For 6 films that contain calcium, the ionisation energy and minimum direct gap given here come from LDA calculations run in VASP. Before these calculations, all structures had been relaxed with r2SCAN.

```
crystal	crystal structure	film	ionisation energy (eV)	minimum direct gap (eV)
CaZnF4(001)	I4_1/a	11.0 Å	8.6	4.89
CaRu2O6(11-20)	P-31m	10.4 Å	5.6	0.27
CaH2(010)	Pnma	8.8 Å	4.6	3.14
CaSO4(100)	Cmcm	7.0 Å	7.8	5.70
SrCaTi2O6(100)	I-42m	10.8 Å	6.6	2.49
Ca2AuN(110)	Cmcm	3.4 Å	3.0	0.73
```

The minimum direct gap tends to follow the ionisation energy: a higher ionisation energy usually comes with a larger minimum direct gap. CaZnF4(001) and CaSO4(100) go against this tendency: CaZnF4(001) has the higher ionisation energy (8.6 eV against 7.8 eV), yet its minimum direct gap is smaller (4.89 eV against 5.70 eV). CaZnF4(001) has the highest ionisation energy in the table (8.6 eV), and Ca2AuN(110) has the lowest ionisation energy (3.0 eV).